### Calculated gap between filled and empty levels and substitution energy of tellurium-doped crystals

For 12 tellurium-doped crystals, I computed the gap between filled and empty levels and substitution energy with VASP 6.6.1 at the r2SCAN+D3(BJ) level, and the results are collected in the following table.

| crystal | crystal structure | defect | gap between filled and empty levels (eV) | substitution energy (eV) |
|---|---|---|---|---|
| As2S3 | P2_1/c | Te-doped, cell of 40 atoms | 2.0 | 0.5 |
| GaS | P6_3/mmc | Te-doped, cell of 32 atoms | 1.8 | 1.2 |
| SnS2 | CdI2 type | Te-doped, cell of 27 atoms | 1.4 | 1.0 |
| HfS2 | CdI2 type | Te-doped, cell of 27 atoms | 1.1 | 1.6 |
| Ga3InSe4 | P3m1 | Te-doped, cell of 32 atoms | 1.1 | 0.6 |
| W3MoSe8 | P-6m2 | Te-doped, cell of 36 atoms | 0.9 | 0.9 |
| SnSeS | P2/m | Te-doped, cell of 24 atoms | 0.9 | 0.6 |
| Hf2Se3S | Pm | Te-doped, cell of 24 atoms | 0.7 | 1.0 |
| TiS3 | P2_1/m | Te-doped, cell of 32 atoms | 0.5 | 1.0 |
| Zr2Hf3Se10 | P-3m1 | Te-doped, cell of 45 atoms | 0.5 | 0.9 |
| SbSI | Pnma | Te-doped, cell of 24 atoms | 0.3 | 1.7 |
| Mo2SeS3 | P-3m1 | Te-doped, cell of 36 atoms | 0.2 | 0.9 |

The gap between filled and empty levels is largest for Te-doped As2S3 and smallest for Te-doped Mo2SeS3, with values of 2.0 eV and 0.2 eV. No clear trend links the gaps between filled and empty levels in the table to the substitution energies. Each defect is neutral, and its energy is stated for atoms exchanged with the pure elements.